Below are the lattice parameter a, minimum optical phonon frequency and Debye temperature of 8 crystals with the hcp structure. None of these numbers are measured. They come from PET-MAD-S 1.6 calculations done in UPET 0.3.1.

| crystal | a (Å) | min. optical phonon at Γ (cm⁻¹) | elastic Debye temperature (K) |
|---|---|---|---|
| Cu | 2.5269 | 110.1 | 341.13 |
| Ru | 2.7035 | 187.6 | 487.88 |
| Al | 2.8161 | 159.2 | 435.42 |
| Ag | 2.9025 | 66.9 | 222.75 |
| Li | 3.0908 | 126.7 | 389.05 |
| Mg | 3.1878 | 122.3 | 398.44 |
| Hf | 3.1995 | 81.5 | 225.63 |
| Lu | 3.4257 | 51.1 | 152.48 |

Crystals with a higher minimum optical phonon frequency tend to have a higher Debye temperature as well, though this is a tendency rather than a strict rule. Li goes against this. Its minimum optical phonon frequency is higher than that of Mg (126.7 cm⁻¹ against 122.3 cm⁻¹), yet its Debye temperature is lower (389.05 K against 398.44 K). The minimum optical phonon frequency is highest for Ru, with 187.6 cm⁻¹, and lowest for Lu, with 51.1 cm⁻¹.